Using PBEsol in the unnamed plane-wave code, the maximum shift of a host atom and maximum atomic spin moment were calculated for 14 boron vacancies, and the results are tabulated below.

| crystal | crystal structure | defect | max. shift of a host atom (Å) | max. spin moment of an atom (μB) |
|---|---|---|---|---|
| EuB6 | Pm-3m | B vacancy, cell of 27 atoms | 0.047 | 6.60 |
| FeNiB | Ima2 | B vacancy, cell of 23 atoms | 0.054 | 2.13 |
| FeCoB | Fmmm | B vacancy, cell of 35 atoms | 0.040 | 1.91 |
| Fe2B | I4/mcm | B vacancy, cell of 23 atoms | 0.044 | 1.82 |
| Co3NiB2 | Cmmm | B vacancy, cell of 35 atoms | 0.037 | 1.28 |
| FeNiB2 | Amm2 | B vacancy (site 2 of 2), cell of 23 atoms | 0.069 | 1.06 |
| NaMgBO3 | C2/c | B vacancy, cell of 35 atoms | 0.563 | 0.81 |
| GaBO3 | R-3c | B vacancy, cell of 39 atoms | 0.040 | 0.74 |
| KZn2BBr2O3 | R32 | B vacancy, cell of 35 atoms | 0.126 | 0.71 |
| BaInBO3F2 | P-62c | B vacancy, cell of 47 atoms | 0.409 | 0.65 |
| Co9Ge4B2 | I-42m | B vacancy, cell of 29 atoms | 0.055 | 0.55 |
| Mg3BN3 | P4/mmm | B vacancy, cell of 55 atoms | 0.286 | 0.37 |
| SnPbB2O6 | R-3 | B vacancy, cell of 39 atoms | 0.612 | 0.16 |
| B4C | R-3m | B vacancy (next to 5 B and 1 C), cell of 59 atoms | 0.238 | 0.08 |

The B vacancy in SnPbB2O6 has the largest maximum shift of a host atom (0.612 Å), while the B vacancy in Co3NiB2 has the smallest maximum shift of a host atom (0.037 Å). On the whole, the maximum atomic spin moment falls as the maximum shift of a host atom rises. For the B vacancy in EuB6 and the B vacancy in Co3NiB2 the order is different: the B vacancy in EuB6 has the larger maximum shift of a host atom (0.047 Å versus 0.037 Å), while its maximum atomic spin moment (6.60 μB) is larger than that of the B vacancy in Co3NiB2 (1.28 μB). Of the entries, 5 contain oxygen. Their mean maximum shift of a host atom is 0.350 Å, compared with 0.097 Å for the others.